Calculations with MACE-MPA-0, performed in MACE 0.3.16, provide the substitution energy, distance to the site's neighbours and change in volume per atom of the 15 sulfur-doped crystals shown below.

```json
[
  {"crystal": "Ba2LaCu3O7", "crystal structure": "Pmmm", "defect": "S-doped, cell of 26 atoms", "substitution energy (eV)": 2.7, "mean distance to neighbours (Å)": 2.14, "change in volume (%)": 4.5},
  {"crystal": "In3SbP2", "crystal structure": "P3m1", "defect": "S-doped, +2% biaxial strain in the (0001) plane, cell of 24 atoms", "substitution energy (eV)": -0.8, "mean distance to neighbours (Å)": 2.69, "change in volume (%)": -1.6},
  {"crystal": "Si3Ge3N8", "crystal structure": "Imm2", "defect": "S-doped, cell of 28 atoms", "substitution energy (eV)": 3.6, "mean distance to neighbours (Å)": 2.19, "change in volume (%)": 5.8},
  {"crystal": "Sc2GaN3", "crystal structure": "Immm", "defect": "S-doped, cell of 30 atoms", "substitution energy (eV)": 0.7, "mean distance to neighbours (Å)": 2.44, "change in volume (%)": 4.2},
  {"crystal": "CrN", "crystal structure": "I4/mmm", "defect": "S-doped, cell of 32 atoms", "substitution energy (eV)": 0.9, "mean distance to neighbours (Å)": 2.28, "change in volume (%)": 1.0},
  {"crystal": "Zn2Cd2Te3Se", "crystal structure": "R3m", "defect": "S-doped, cell of 32 atoms", "substitution energy (eV)": 0.0, "mean distance to neighbours (Å)": 2.63, "change in volume (%)": -0.8},
  {"crystal": "Nb6As5P", "crystal structure": "C2", "defect": "S-doped, cell of 36 atoms", "substitution energy (eV)": -0.1, "mean distance to neighbours (Å)": 2.58, "change in volume (%)": -0.6},
  {"crystal": "AlIn2N3", "crystal structure": "P3m1", "defect": "S-doped, cell of 36 atoms", "substitution energy (eV)": 0.3, "mean distance to neighbours (Å)": 2.53, "change in volume (%)": 3.2},
  {"crystal": "Al2PN", "crystal structure": "R-3m", "defect": "S-doped, cell of 28 atoms", "substitution energy (eV)": -0.8, "mean distance to neighbours (Å)": 2.46, "change in volume (%)": 0.4},
  {"crystal": "GaN", "crystal structure": "wurtzite", "defect": "S-doped, −0.75% biaxial strain in the (0001) plane, cell of 36 atoms", "substitution energy (eV)": 2.0, "mean distance to neighbours (Å)": 2.24, "change in volume (%)": 1.6},
  {"crystal": "Sc3Ga2InN6", "crystal structure": "P3m1", "defect": "S-doped, cell of 48 atoms", "substitution energy (eV)": 1.4, "mean distance to neighbours (Å)": 2.39, "change in volume (%)": 2.4},
  {"crystal": "Al4AsP3", "crystal structure": "R3m", "defect": "S-doped, cell of 32 atoms", "substitution energy (eV)": -0.2, "mean distance to neighbours (Å)": 2.47, "change in volume (%)": -0.2},
  {"crystal": "In4As2PN", "crystal structure": "Cm", "defect": "S-doped, cell of 32 atoms", "substitution energy (eV)": -1.9, "mean distance to neighbours (Å)": 2.73, "change in volume (%)": 3.5},
  {"crystal": "TaC", "crystal structure": "WC type", "defect": "S-doped, cell of 36 atoms", "substitution energy (eV)": -1.0, "mean distance to neighbours (Å)": 2.40, "change in volume (%)": 1.7},
  {"crystal": "MoB2", "crystal structure": "P6_3/mmc", "defect": "S-doped, cell of 48 atoms", "substitution energy (eV)": 4.4, "mean distance to neighbours (Å)": 1.90, "change in volume (%)": 1.1}
]
```

Values of the substitution energy extend from 4.4 eV in the case of S-doped MoB2 to -1.9 eV in the case of S-doped In4As2PN. As a rule, though with some exceptions, the distance to the site's neighbours is smaller for crystals whose substitution energy is higher.

The tendency does not hold for S-doped Zn2Cd2Te3Se and S-doped TaC: S-doped Zn2Cd2Te3Se has the higher substitution energy of the two, 0.0 eV against -1.0 eV, but its distance to the site's neighbours, 2.63 Å, is larger than that of S-doped TaC, 2.40 Å. Averaged over the 5 crystals that contain phosphorus, the substitution energy is -0.8 eV. The remaining crystals give a mean of 1.5 eV.

For the neutral defects listed, energies refer to exchange of atoms with the pure elements.